# Computed formation energy, density and mean nearest-neighbour distance for a set of crystals that contain titanium

The following table contains calculated values of formation energy, density and mean nearest-neighbour distance for 16 crystals that contain titanium. The calculations were carried out in Quantum ESPRESSO with PBE.

```json
[
  {"crystal": "Ti2Ta3NbC6", "structure": "C2", "formation energy (eV/atom)": -0.7813, "density (g/cm³)": 10.21, "mean nearest-neighbour distance (Å)": 2.20},
  {"crystal": "ZrHf2TiN4", "structure": "P2/m", "formation energy (eV/atom)": -1.7156, "density (g/cm³)": 10.07, "mean nearest-neighbour distance (Å)": 2.24},
  {"crystal": "TiNi3Cu3W", "structure": "Pmm2", "formation energy (eV/atom)": 0.0826, "density (g/cm³)": 9.80, "mean nearest-neighbour distance (Å)": 2.52},
  {"crystal": "Ti2Al3PtRu4", "structure": "R3m", "formation energy (eV/atom)": -0.8444, "density (g/cm³)": 9.13, "mean nearest-neighbour distance (Å)": 2.59},
  {"crystal": "TiSnPb2O6", "structure": "P4/mmm", "formation energy (eV/atom)": -1.7683, "density (g/cm³)": 8.47, "mean nearest-neighbour distance (Å)": 2.15},
  {"crystal": "Hf2TiMoSi4", "structure": "Pmmm", "formation energy (eV/atom)": -0.3500, "density (g/cm³)": 7.93, "mean nearest-neighbour distance (Å)": 2.61},
  {"crystal": "ZrTi2Mo2N5", "structure": "C2/m", "formation energy (eV/atom)": -1.1189, "density (g/cm³)": 7.16, "mean nearest-neighbour distance (Å)": 2.08},
  {"crystal": "TiNb2C3", "structure": "Immm", "formation energy (eV/atom)": -0.7400, "density (g/cm³)": 6.84, "mean nearest-neighbour distance (Å)": 2.20},
  {"crystal": "BaTiSnPbO6", "structure": "Imm2", "formation energy (eV/atom)": -2.1852, "density (g/cm³)": 6.64, "mean nearest-neighbour distance (Å)": 2.06},
  {"crystal": "CaTi4Se8", "structure": "R-3m", "formation energy (eV/atom)": -1.2821, "density (g/cm³)": 4.52, "mean nearest-neighbour distance (Å)": 2.59},
  {"crystal": "TiB2", "structure": "P6/mmm", "formation energy (eV/atom)": -1.0644, "density (g/cm³)": 4.50, "mean nearest-neighbour distance (Å)": 1.96},
  {"crystal": "LiTi2O3", "structure": "P-3m1", "formation energy (eV/atom)": -2.5187, "density (g/cm³)": 4.40, "mean nearest-neighbour distance (Å)": 2.10},
  {"crystal": "HfTiS4", "structure": "I-4m2", "formation energy (eV/atom)": -1.2873, "density (g/cm³)": 4.40, "mean nearest-neighbour distance (Å)": 2.45},
  {"crystal": "Ca2TiNbO6", "structure": "P4/mmm", "formation energy (eV/atom)": -2.9321, "density (g/cm³)": 4.24, "mean nearest-neighbour distance (Å)": 2.11},
  {"crystal": "TiSiO4", "structure": "Pmn2_1", "formation energy (eV/atom)": -2.7698, "density (g/cm³)": 4.14, "mean nearest-neighbour distance (Å)": 1.84},
  {"crystal": "TiO2", "structure": "Pbca", "formation energy (eV/atom)": -3.0455, "density (g/cm³)": 4.02, "mean nearest-neighbour distance (Å)": 1.89}
]
```

- The highest density in the table is found for Ti2Ta3NbC6 (10.21 g/cm³), and the lowest density for TiO2 (4.02 g/cm³).
- In general, the formation energy tends to be higher where the density is higher. This is a tendency, not a strict rule.
- An exception to this tendency is formed by ZrHf2TiN4 and TiNb2C3. The density of ZrHf2TiN4 is higher (10.07 g/cm³ against 6.84 g/cm³), yet its formation energy (-1.7156 eV/atom) is lower than that of TiNb2C3 (-0.7400 eV/atom).
- Another exception is seen when TiSnPb2O6 is compared with TiB2. Although the density of TiSnPb2O6 is higher (8.47 g/cm³ versus 4.50 g/cm³), the formation energy of TiSnPb2O6 is lower, with -1.7683 eV/atom against -1.0644 eV/atom.
- The table can be split into the 6 crystals that contain oxygen and the rest. The mean density is 5.32 g/cm³ for the first group and 7.46 g/cm³ for the second.